Bismuth-doped crystals: substitution energy and change in volume per atom

Below are 18 bismuth-doped crystals. For each, the table gives substitution energy and change in volume per atom, calculated with PET-OMAD-S in UPET.

| crystal | crystal structure | defect | substitution energy (eV) | change in volume (%) |
|---|---|---|---|---|
| Si4Ge3Sn | R3m | Bi-doped, cell of 32 atoms | 0.9 | 0.9 |
| WSi2 | I4/mmm | Bi-doped, cell of 48 atoms | 4.2 | 2.1 |
| Cu3SbSe4 | Pmn2_1 | Bi-doped, cell of 32 atoms | 1.0 | 1.3 |
| WMoN2 | Pmm2 | Bi-doped, cell of 32 atoms | 4.0 | 4.1 |
| Si5Ge3 | Pmm2 | Bi-doped, +1.5% biaxial strain in the (001) plane, cell of 32 atoms | 1.3 | 1.5 |
| ZrN | NiAs type | Bi-doped, cell of 36 atoms | 6.8 | 2.1 |
| Li3Pb | Fm-3m | Bi-doped, cell of 32 atoms | −0.7 | 0.2 |
| MgCu4Sn | F-43m | Bi-doped, cell of 24 atoms | 0.6 | 1.6 |
| Ba2CuHgS4 | P4/mmm | Bi-doped, cell of 32 atoms | 0.8 | −2.1 |
| Cu2ZnSnS4 | I-42m | Bi-doped, cell of 32 atoms | 1.1 | 1.4 |
| SiGe7 | P3m1 | Bi-doped, cell of 32 atoms | 1.0 | 3.1 |
| NbO | Pm-3m | Bi-doped, cell of 24 atoms | 4.3 | 4.0 |
| PdTe2 | Pa-3 | Bi-doped, cell of 24 atoms | −0.2 | 0.4 |
| Mg2Si2AsP3 | C2 | Bi-doped, cell of 64 atoms | 1.3 | 0.9 |
| CuInS2 | I-42d | Bi-doped, cell of 32 atoms | 2.1 | 3.7 |
| Ni3Si | Cu3Au type | Bi-doped, cell of 32 atoms | 3.3 | 3.5 |
| CdPbSe2 | R-3m | Bi-doped, cell of 28 atoms | 0.4 | 0.0 |
| HfTiCN | I-4m2 | Bi-doped, cell of 32 atoms | 7.6 | 3.8 |

There is a tendency here. Crystals with a larger change in volume per atom mostly show a higher substitution energy too. One exception is Bi-doped MgCu4Sn compared with Bi-doped Mg2Si2AsP3. The change in volume per atom of Bi-doped MgCu4Sn is larger (1.6 % against 0.9 %). Its substitution energy, 0.6 eV, is still lower than the 1.3 eV of Bi-doped Mg2Si2AsP3. All defects here are neutral. Energies refer to atoms exchanged with the pure elements.